# Calculated minimum direct gaps for crystals that contain germanium

We start from a table of 10 crystals that contain germanium. The columns give the minimum direct gaps, which were obtained from RPBE calculations run in Quantum ESPRESSO. All crystal structures were first relaxed with PBE, and the calculations were then done on those structures. Unlike the other columns, the mean atomic mass was not calculated with the method above but worked out from the formula.

```
crystal      structure  minimum direct gap (eV)  mean atomic mass (u)
GePb3Se4        P4/mmm                    0.307                126.26
GePb3S4         P4/mmm                    0.374                102.81
Sc2GeTe2Se2       Imm2                    0.425                 82.24
Hf3GeO8         P4/mmm                    0.202                 61.34
GeO2            P6_222                    3.033                 34.88
Zr2SiGeO8         Cmm2                    2.604                 34.26
Si3Ge3N8            R3                    3.026                 29.59
SiGeO4              Cc                    4.299                 27.45
SiGeO4          P2_1/c                    2.797                 27.45
Si3GeO8           P3m1                    4.699                 23.74
```

The largest minimum direct gap in the table belongs to Si3GeO8 (4.699 eV). The smallest belongs to Hf3GeO8 (0.202 eV). Now compare mean atomic mass with minimum direct gap. On the whole, the crystals with a higher mean atomic mass are the ones whose minimum direct gap is smaller. An exception appears with GePb3S4 and Hf3GeO8. Although GePb3S4 has the higher mean atomic mass (102.81 u against 61.34 u), its minimum direct gap of 0.374 eV is larger than the 0.202 eV of Hf3GeO8. Splitting the table helps here. The 5 crystals that contain silicon average 3.485 eV in minimum direct gap, while the rest average 0.868 eV.